Listed below are the Poisson's ratio, formation energy and elastic constant C13 of 10 crystals of space group I4/mmm, each of them calculated at the PBEsol level with the unnamed code.

```
crystal	Poisson's ratio	formation energy (eV/atom)	C13 (GPa)
CuPt8	0.36	-0.04	235.7
AlPd8	0.37	-0.31	180.4
Ta8Co	0.35	-0.02	166.7
TiMo8	0.31	-0.09	158.5
AlFe7	0.26	-0.09	133.3
Hf6Ta	0.35	0.12	106.6
NbAl5Ir2	0.24	-0.64	103.2
WSi2	0.16	-0.45	100.0
Sc2Al4FeGe2	0.26	-0.58	58.7
CaCu2S2	0.41	-0.91	54.6
```

As a rough tendency, rather than a strict rule, the formation energy is higher for those crystals whose elastic constant C13 is higher. The comparison between AlPd8 and Hf6Ta does not fit this picture. The elastic constant C13 of AlPd8 is 180.4 GPa, higher than the 106.6 GPa of Hf6Ta, but the formation energy of AlPd8 is lower, at -0.31 eV/atom compared with 0.12 eV/atom. Within this set, Hf6Ta has the highest formation energy, at 0.12 eV/atom, whereas CaCu2S2 has the lowest formation energy, at -0.91 eV/atom.